Calculated mean nearest-neighbour distance and density of crystals of three elements

Using VASP with PBE, I obtained mean nearest-neighbour distance and density for 14 crystals of three elements. These are listed in the table. I did not calculate the mean atomic mass. It is taken from the formula of each crystal.

| crystal | structure | mean nearest-neighbour distance (Å) | mean atomic mass (u) | density (g/cm³) |
|---|---|---|---|---|
| NaCuO2 | C2/m | 1.9955 | 29.63 | 4.027 |
| Al2TeO6 | Cmmm | 1.8914 | 30.84 | 5.074 |
| MgCu2N2 | P-3m1 | 2.0316 | 35.88 | 5.591 |
| Sc3InN4 | Fmmm | 2.2521 | 38.21 | 5.321 |
| NaLaO2 | I4_1/amd | 2.4423 | 48.47 | 4.822 |
| Ti3TaSi4 | Pmmm | 2.5991 | 54.61 | 6.044 |
| ZnFeCo2 | P4/mmm | 2.4524 | 59.77 | 8.509 |
| TiTaSi2 | Cmmm | 2.5788 | 71.25 | 7.709 |
| Ga3Sb2As | Imm2 | 2.5634 | 87.94 | 5.243 |
| MnCdTe2 | P4/mmm | 2.9857 | 105.64 | 6.540 |
| Cd4Te3Se | Cm | 2.7805 | 113.93 | 5.466 |
| GaSbTe3 | Immm | 3.0295 | 114.86 | 6.331 |
| Ga2TlSb3 | I-4m2 | 2.7442 | 118.18 | 5.977 |
| Cs4Te5Se | Cm | 3.1495 | 124.86 | 4.390 |

The largest mean nearest-neighbour distance in the table belongs to Cs4Te5Se (3.1495 Å), the smallest to Al2TeO6 (1.8914 Å). Sorting by mean atomic mass shows a tendency: the crystals with a higher mean atomic mass mostly have a larger mean nearest-neighbour distance. This does not hold for Ga3Sb2As and Ti3TaSi4. Although Ga3Sb2As has the higher mean atomic mass (87.94 u against 54.61 u), its mean nearest-neighbour distance of 2.5634 Å is smaller than that of Ti3TaSi4, 2.5991 Å. PBE usually gives volumes slightly larger than measured ones, and so densities slightly too low.